Computed density of states near the Fermi level and distance to the site's neighbours across point defects in crystals that contain nitrogen

Calculations with PBEsol in VASP 6.6.1 gave the density of states near the Fermi level and distance to the site's neighbours shown here. The set covers 6 point defects in crystals that contain nitrogen.

| crystal | crystal structure | defect | DOS within 0.4 eV of the Fermi level (states/eV per atom) | mean distance to neighbours (Å) |
|---|---|---|---|---|
| Mn3AlN | Pm-3m | 12.5% C | 0.771 | 1.88 |
| AlGa2AsN2 | P3m1 | O-doped, cell of 24 atoms | 0.189 | 2.11 |
| MoN | P6_3/mmc | H-doped, cell of 32 atoms | 0.393 | 2.15 |
| NbN | WC type | V-doped, cell of 36 atoms | 0.138 | 2.17 |
| TaNbCN | P3m1 | O-doped, cell of 36 atoms | 0.462 | 2.27 |
| Hf2Ti3N5 | Immm | 20% Se | 0.523 | 2.68 |

The density of states near the Fermi level is highest for Mn3AlN with 12.5% C and lowest for V-doped NbN. The two values are 0.771 states/eV per atom and 0.138 states/eV per atom. Plotted against the distance to the site's neighbours, the density of states near the Fermi level shows no clear pattern. The distance to the site's neighbours hardly separates H-doped MoN (2.15 Å) from V-doped NbN (2.17 Å). The density of states near the Fermi level does, at 0.393 states/eV per atom and 0.138 states/eV per atom.